## Crystals of four elements: density and volume per atom

For 7 crystals of four elements, we worked out the density and volume per atom. The method was PET-OMAD-S, and the program was UPET. The table shows the values. Unlike the other columns, the mean atomic mass is not calculated. It is taken from the formula.

| crystal | density (g/cm³) | mean atomic mass (u) | volume per atom (Å³) |
|---|---|---|---|
| Ga3In2AuBi6 (P3m1) | 7.77 | 157 | 33.67 |
| CdCu2GeTe4 (I-4) | 6.06 | 103 | 28.19 |
| AlIn2AsP2 (I-4m2) | 4.45 | 66 | 24.46 |
| ScZn2CuSe4 (I-42m) | 5.01 | 69 | 23.01 |
| YScIn2N4 (Pm) | 6.89 | 52 | 12.64 |
| Sc3Al2GaN6 (Cm) | 3.82 | 29 | 12.42 |
| Sc4AlGa3N8 (Pm) | 4.41 | 33 | 12.42 |

The highest density belongs to Ga3In2AuBi6, with 7.77 g/cm³. The lowest density belongs to Sc3Al2GaN6, with 3.82 g/cm³. In most cases, a higher mean atomic mass goes with a higher density. There may be exceptions. Compare ScZn2CuSe4 with YScIn2N4. The mean atomic mass is higher for ScZn2CuSe4 (69 u) than for YScIn2N4 (52 u). But the density of ScZn2CuSe4 (5.01 g/cm³) is lower than that of YScIn2N4 (6.89 g/cm³). ScZn2CuSe4 has heavier atoms than YScIn2N4, but it is less dense. The reason is that its atoms take up more room. The volume per atom is 23.01 Å³ for ScZn2CuSe4 and 12.64 Å³ for YScIn2N4.